## Computed mean nearest-neighbour distance and minimum optical phonon frequency of crystals that contain nickel

Listed below are 12 crystals that contain nickel together with their mean nearest-neighbour distance and minimum optical phonon frequency. The values come from EAM calculations performed in LAMMPS.

| crystal | structure | mean nearest-neighbour distance (Å) | min. optical phonon at Γ (cm⁻¹) |
|---|---|---|---|
| NiAg3 | Cmmm | 2.82 | 58 |
| Co2Ni | I4/mcm | 2.33 | -48 |
| Co5NiCu2 | P4/mmm | 2.50 | 73 |
| Ni5Pd | C2/m | 2.50 | 91 |
| Ni4PdPt | R-3m | 2.39 | -80 |
| Co3Ni4Cu | P4mm | 2.49 | 79 |
| Fe2Ni2PdPt3 | Pmmm | 2.60 | 82 |
| Fe4CoNi2Pd | Amm2 | 2.53 | 86 |
| FeNi2Pd | R3m | 2.52 | 71 |
| FeCo2Ni4Au | Pmm2 | 2.51 | 106 |
| FeCo2Ni4Pt | P-4m2 | 2.50 | 116 |
| Fe6Ni5Pt | P4/mmm | 2.51 | 46 |

Among the crystals listed, FeCo2Ni4Pt has the highest minimum optical phonon frequency, at 116 cm⁻¹, while Ni4PdPt has the lowest, at -80 cm⁻¹. No clear relation between the minimum optical phonon frequency and the mean nearest-neighbour distance is apparent in this table. Splitting the table by whether the crystals contain iron gives mean minimum optical phonon frequencies of 84 cm⁻¹ for those 6 and 29 cm⁻¹ for the rest.

Negative entries in the phonon frequency table should be read as imaginary frequencies, and they indicate that the structure is not stable in this form. Calculations of this kind do not show whether all of these crystals can be made, and some of them exist only on paper.